## Crystals of space group Cm: volume per atom, formation energy and shear modulus

The table below lists the volume per atom, formation energy and shear modulus of 11 crystals of space group Cm, all calculated with PET-OMat-S in UPET 0.3.1.

```
crystal,volume per atom (Å³),formation energy (eV/atom),shear modulus (GPa)
Mg6Te4SeS,24.198,-0.940,33
Mg2Cd2TeSe3,29.996,-0.859,15
ScAl2GaIn2N6,13.171,-0.780,69
HfNb5C5,12.595,-0.666,147
Sc2AlBP4,19.289,-0.512,29
AlGa3In2N6,12.854,-0.438,87
FeCoB,8.846,-0.287,124
Ga4SbAs2P,24.531,-0.273,37
Ni3PtW,12.706,-0.190,92
Al2GaBSb2As2,23.792,-0.066,38
SiGeSn2,28.866,0.082,33
```

Of all the entries, Mg2Cd2TeSe3 has the lowest shear modulus (15 GPa), while HfNb5C5 has the highest (147 GPa). There is a general tendency for the volume per atom to be smaller when the shear modulus is higher, but it is a tendency, not a strict rule. Ga4SbAs2P and Sc2AlBP4 go against the trend. The shear modulus is higher for Ga4SbAs2P (37 GPa versus 29 GPa), but the volume per atom of Ga4SbAs2P (24.531 Å³) is larger than that of Sc2AlBP4 (19.289 Å³).